The maximum instantaneous d-shell moment, Sommerfeld coefficient and maximum lasting d-shell moment tabulated here were calculated for 8 crystals of space group P2/m. The calculations used PBEsol+DMFT and were run in w2dynamics. Structural relaxation was carried out separately, with r2SCAN, before the present calculations were run. The DMFT results are for the paramagnetic state at 600 K. The mean atomic mass is not a calculated result but follows directly from the chemical formula. Calculations of this sort leave open whether each of these crystals can be made. Some have so far existed only on paper.

| crystal | max. instantaneous moment of a d shell (μB) | Sommerfeld coefficient γ (mJ/(K²·mol of atoms)) | max. lasting moment of a d shell (μB) | mean atomic mass (u) |
|---|---|---|---|---|
| NbMoAs4 | 1.75 | 1.0 | 0.1 | 81.4 |
| HfTiO | 1.56 | 0.8 | 0.1 | 80.8 |
| Cu2PdPtO4 | 0.97 | 4.5 | 0.6 | 61.6 |
| Al5Co2NiIr2 | 1.34 | 1.1 | 0.2 | 69.6 |
| Al7Co3Ni2Pt2 | 1.36 | 2.5 | 0.4 | 62.4 |
| Al7Co5Pt2 | 1.35 | 4.5 | 0.4 | 62.4 |
| Al7Ni5Pt2 | 0.93 | 1.0 | 0.0 | 62.3 |
| VMoC | 1.78 | 1.5 | 0.1 | 53.0 |

There is no evident trend linking the maximum instantaneous d-shell moment to the mean atomic mass across these entries. At 1.78 μB, the maximum instantaneous d-shell moment of VMoC exceeds that of every other entry, and at 0.93 μB, the maximum instantaneous d-shell moment of Al7Ni5Pt2 is below all the rest.